The table lists the mean nearest-neighbour distance and density of 7 crystals that contain silver, calculated with PET-MAD-S 1.6 in UPET. The mean atomic masses listed are formula-based values, not calculation results.

```json
[
  {"crystal": "AgAu", "structure": "NiAs type", "mean atomic mass (u)": 152.42, "mean nearest-neighbour distance (Å)": 2.777, "density (g/cm³)": 12.00},
  {"crystal": "Ag2Pd", "structure": "Immm", "mean atomic mass (u)": 107.39, "mean nearest-neighbour distance (Å)": 2.831, "density (g/cm³)": 10.80},
  {"crystal": "InAgIN", "structure": "I2_12_12_1", "mean atomic mass (u)": 90.90, "mean nearest-neighbour distance (Å)": 2.320, "density (g/cm³)": 6.24},
  {"crystal": "Cu2AgSn", "structure": "Amm2", "mean atomic mass (u)": 88.42, "mean nearest-neighbour distance (Å)": 2.699, "density (g/cm³)": 9.31},
  {"crystal": "BaAgO2", "structure": "P4/mmm", "mean atomic mass (u)": 69.30, "mean nearest-neighbour distance (Å)": 2.308, "density (g/cm³)": 6.86},
  {"crystal": "AgGePS", "structure": "R3m", "mean atomic mass (u)": 60.88, "mean nearest-neighbour distance (Å)": 2.276, "density (g/cm³)": 4.70},
  {"crystal": "Rb2AgPO4", "structure": "P2_1/m", "mean atomic mass (u)": 46.72, "mean nearest-neighbour distance (Å)": 1.968, "density (g/cm³)": 4.67}
]
```

Among the listed crystals, density is highest for AgAu (12.00 g/cm³) and lowest for Rb2AgPO4 (4.67 g/cm³). The data show a general trend of density rising with mean nearest-neighbour distance. Compared with AgAu, Ag2Pd has a larger mean nearest-neighbour distance (2.831 Å against 2.777 Å), while its density is lower (10.80 g/cm³ against 12.00 g/cm³).